# Crystals of space group R3m and their band gaps

We consider 16 crystals of space group R3m. Their band gaps were calculated with VASP 6.6.1 at the HSE06 level and are listed below. Structural relaxation was carried out beforehand, with PBEsol. The mean atomic mass is not a result of the calculations. It follows directly from the chemical formula.

```
crystal,band gap (eV),mean atomic mass (u)
BeSiP2,0.871,24.76
Si7C,0.000,26.08
AlBAsN,0.979,31.68
LaFeAs2O6,3.346,44.06
SrHfO3,5.348,62.82
Mg4CdTe5,2.530,84.76
AlGa3Sb4,0.983,90.40
InSbSe3,0.000,94.70
Cs4SnTeS3,2.812,97.13
MgCdTe2,2.191,97.98
Cd4HgSe4S,1.023,99.82
Cd2TeSe,1.100,107.85
BeCd4Te5,1.777,109.67
BiP,0.242,119.98
Sn6BiAs,0.000,124.52
HgPbSeS,0.997,129.71
```

The mean atomic mass does not follow the band gap in any evident way here. Although the band gap is almost equal for AlBAsN (0.979 eV) and AlGa3Sb4 (0.983 eV), the mean atomic mass differs markedly, at 31.68 u against 90.40 u.